## Computed band gap and mean nearest-neighbour distance for crystals of space group Cm that contain sulfur

Calculated values of band gap and mean nearest-neighbour distance for 8 crystals of space group Cm that contain sulfur are collected in the table. The calculations used r2SCAN+rVV10 in VASP.

```
crystal,band gap (eV),mean nearest-neighbour distance (Å)
ZrSn2Se3S3,0.62,2.604
GeSnS2,0.27,2.563
HfSn2Se3S3,0.68,2.597
TaW3S8,0.00,2.409
TiSn2Se3S3,0.28,2.553
ZrMo2S6,0.00,2.427
Mo2Sn2Se3S5,0.00,2.457
NbWMoS6,0.00,2.413
```

On the whole, the crystals with a larger mean nearest-neighbour distance are also those with a larger band gap, with some exceptions. Against the trend, the band gap of ZrSn2Se3S3 (0.62 eV) is smaller than that of HfSn2Se3S3 (0.68 eV), even though the mean nearest-neighbour distance of ZrSn2Se3S3 is larger, 2.604 Å against 2.597 Å.